Each row of the table is one of 8 crystals that contain sulfur. The columns give the effective hole mass, mean nearest-neighbour distance and maximum zone-centre phonon frequency without LO shift. These are results of PBE+D3(BJ) calculations in VASP 6.6.1.

| crystal | hole mass (mₑ) | mean nearest-neighbour distance (Å) | max. phonon at Γ, no LO shift (cm⁻¹) |
|---|---|---|---|
| GaIn3S4 (P3m1) | 0.29 | 2.49 | 308.82 |
| Zn2SO4 (P2/c) | 0.68 | 1.67 | 1105.46 |
| Al2SeS (P3m1) | 0.52 | 2.38 | 478.82 |
| Ga4Se3S (Pm) | 0.26 | 2.42 | 320.16 |
| Hf3TiS8 (P2/m) | 0.59 | 2.49 | 341.55 |
| Sn4Se5S3 (Cm) | 0.76 | 2.65 | 294.92 |
| ZrHfS4 (P2/m) | 0.64 | 2.54 | 328.50 |
| InS (P-6m2) | 0.25 | 2.53 | 289.22 |

Compare the mean nearest-neighbour distance with the maximum zone-centre phonon frequency without LO shift. Where the mean nearest-neighbour distance is larger, the maximum zone-centre phonon frequency without LO shift tends to be lower. Compare ZrHfS4 with GaIn3S4. ZrHfS4 has a mean nearest-neighbour distance of 2.54 Å, GaIn3S4 one of 2.49 Å. Still, ZrHfS4 has a higher maximum zone-centre phonon frequency without LO shift, with 328.50 cm⁻¹ against 308.82 cm⁻¹. The maximum zone-centre phonon frequency without LO shift ranges from 289.22 cm⁻¹ for InS to 1105.46 cm⁻¹ for Zn2SO4.